The table below lists the densities of states near the Fermi level of 13 crystals of three elements, calculated with revPBE in FLEUR MaX-R8.1. The structures used here had been relaxed beforehand with PBEsol. The column for mean atomic mass came from the formula alone, not from the calculations.

```
crystal,structure,mean atomic mass (u),DOS within 0.2 eV of the Fermi level (states/eV per atom)
CaPd2Ge2,I4/mmm,80,0.51
CaMoO3,Cmcm,37,0.44
Fe2CoPt,Pmmm,91,1.02
SrCd2S3,Cmmm,68,0.11
MgInGe,half-Heusler,71,0.61
AgAu2Pt,F-43m,174,0.32
InPdSi,I4mm,83,0.41
CaCo2Ge2,I4/mmm,61,0.43
SrMnPb2,P4/nmm,139,0.70
Ir6GeAs,R-3m,163,0.79
Ce2InO2,I4/mmm,85,1.45
MnFeNi6,Pmm2,58,0.96
ScTi3O4,Cmmm,32,0.54
```

At the top of the range for density of states near the Fermi level was Ce2InO2 with 1.45 states/eV per atom. At the bottom was SrCd2S3 with 0.11 states/eV per atom. Across the table, the mean atomic mass gave no clear indication of the density of states near the Fermi level.